# The change in volume per atom and distance to the site's neighbours of point defects in crystals that contain selenium

The table below collects the change in volume per atom and distance to the site's neighbours of 12 point defects in crystals that contain selenium, all of them calculated with r2SCAN+D3(BJ) in the unnamed plane-wave code.

| crystal | crystal structure | defect | change in volume (%) | mean distance to neighbours (Å) |
|---|---|---|---|---|
| CdHg2Te2Se | P3m1 | N-doped, cell of 24 atoms | -5.25 | 2.20 |
| PdPt5Se12 | C2/m | As-doped, cell of 36 atoms | -1.58 | 2.47 |
| GaSe | P-6m2 | Co-doped, cell of 32 atoms | -1.37 | 2.36 |
| Ga4Te3Se | P-3m1 | Sb-doped, cell of 48 atoms | -0.90 | 2.59 |
| Hf2SeS3 | P3m1 | In-doped, cell of 24 atoms | -0.78 | 2.61 |
| Se | P3_221 | 5.56% Bi | -0.70 | 2.72 |
| WMoSe2S2 | P3m1 | P-doped, cell of 48 atoms | -0.69 | 2.41 |
| Al8Se5S3 | P3m1 | Sn-doped, cell of 48 atoms | -0.01 | 2.63 |
| MoSeS | R3m | 6.25% Cl, −3% biaxial strain in the (0001) plane | 0.32 | 2.47 |
| Ga8Se5S3 | P3m1 | Te-doped, cell of 48 atoms | 1.79 | 2.63 |
| TiSe5 | Cmcm | 10% Te | 2.56 | 2.71 |
| ZrTiSe4 | P2/m | 25% Bi | 5.26 | 3.01 |

- The change in volume per atom broadly follows the distance to the site's neighbours, so that crystals whose distance to the site's neighbours is larger tend to have a change in volume per atom that is larger too.
- A departure from this tendency is seen for Sb-doped Ga4Te3Se and P-doped WMoSe2S2. Of the two, Sb-doped Ga4Te3Se has the larger distance to the site's neighbours, 2.59 Å compared with 2.41 Å, whereas its change in volume per atom, -0.90 %, is smaller than the -0.69 % of P-doped WMoSe2S2.
- The comparison of Se with 5.56% Bi with MoSeS with 6.25% Cl also runs against the trend. With a distance to the site's neighbours of 2.72 Å, Se with 5.56% Bi exceeds the 2.47 Å of MoSeS with 6.25% Cl and thus has the larger distance to the site's neighbours, but its change in volume per atom (-0.70 %) is smaller than the value of 0.32 % obtained for MoSeS with 6.25% Cl.